### Defect formation energy, maximum shift of a host atom and outward shift of the neighbours of point defects in crystals that contain hafnium

This table records the calculated defect formation energy, maximum shift of a host atom and outward shift of the neighbours for 10 point defects in crystals that contain hafnium. All calculations were done with PBE in VASP.

```
crystal	crystal structure	defect	defect formation energy (eV)	max. shift of a host atom (Å)	mean outward shift of neighbours (Å)
Hf3GeO8	P-43m	O vacancy (4-fold site), cell of 23 atoms	4.060	0.33	-0.328
HfPtSi	half-Heusler	Pt vacancy, cell of 23 atoms	3.063	0.28	-0.124
ZrHfCu2Si4	P4mm	Si-on-Cu antisite, cell of 32 atoms	0.105	0.13	0.026
ZrHf5N6	P-3m1	Zr-on-Hf antisite (site 2 of 3), cell of 36 atoms	-0.082	0.04	0.041
SrHfO3	cubic perovskite	Hf vacancy, cell of 39 atoms	16.292	0.26	0.056
Hf2TiSiO8	Cmm2	O vacancy (site 3 of 4), cell of 23 atoms	5.763	0.23	0.058
Zr2HfTiN2	Amm2	Ti vacancy, cell of 23 atoms	3.373	0.17	0.080
Hf2CuSb3	P-4m2	Sb vacancy (5-fold site), cell of 23 atoms	2.638	0.16	0.080
HfWN2	P-6	W vacancy (site 3 of 3), cell of 35 atoms	1.260	0.15	0.109
HfVH4	R-3m	Hf-on-V antisite, cell of 24 atoms	-0.888	0.13	0.111
```

Across the table, the maximum shift of a host atom was generally larger for crystals whose defect formation energy was higher. The tendency did not hold for the Hf vacancy in SrHfO3 and the O vacancy in Hf3GeO8. Although the defect formation energy of the Hf vacancy in SrHfO3 was higher (16.292 eV, compared with 4.060 eV), its maximum shift of a host atom came out smaller (0.26 Å, compared with 0.33 Å). A mean maximum shift of a host atom of 0.27 Å was found for the 3 crystals that contain oxygen, and one of 0.15 Å for all others. The largest maximum shift of a host atom in the table was found for the O vacancy in Hf3GeO8 (0.33 Å), the smallest maximum shift of a host atom for the Zr-on-Hf antisite in ZrHf5N6 (0.04 Å).

Defects carried no charge in these calculations. Their energies were referenced to the pure elements, which served as the source and sink of the exchanged atoms.